We calculated the band gap, density and formation energy of 10 crystals of space group I-42m. The method was AM05, and the program was SIESTA. The results fill the table below. Measured band gaps are usually larger than those from AM05.

| crystal | band gap (eV) | density (g/cm³) | formation energy (eV/atom) |
|---|---|---|---|
| Zn2GeO4 | 2.12 | 4.807 | −1.4710 |
| Rb2GaInSe4 | 1.95 | 4.627 | −0.9977 |
| Cu2GeO4 | 0.00 | 5.320 | −0.7999 |
| NaAlCd2Te4 | 1.27 | 4.772 | −0.4699 |
| InCd2AgSe4 | 0.25 | 5.634 | −0.4445 |
| InCd2AuSe4 | 0.00 | 6.289 | −0.3520 |
| AlCd2AgTe4 | 0.98 | 5.612 | −0.2738 |
| CdCu2SnSe4 | 0.00 | 5.706 | −0.2589 |
| TiCdCu2Te4 | 0.32 | 5.742 | −0.1492 |
| CdCu2SnTe4 | 0.00 | 5.931 | −0.0844 |

The formation energy and the density tend to rise together. Where the formation energy is higher, the density is usually higher too. CdCu2SnSe4 and InCd2AuSe4 go against the trend. The formation energy is −0.2589 eV/atom for CdCu2SnSe4 and −0.3520 eV/atom for InCd2AuSe4. But the density is 5.706 g/cm³ for CdCu2SnSe4 and 6.289 g/cm³ for InCd2AuSe4, so it is lower for CdCu2SnSe4. 7 crystals in the table contain cadmium. Their mean density is 5.669 g/cm³. For the rest, it is 4.918 g/cm³. InCd2AuSe4 has the highest density in the table, at 6.289 g/cm³. Rb2GaInSe4 has the lowest, at 4.627 g/cm³.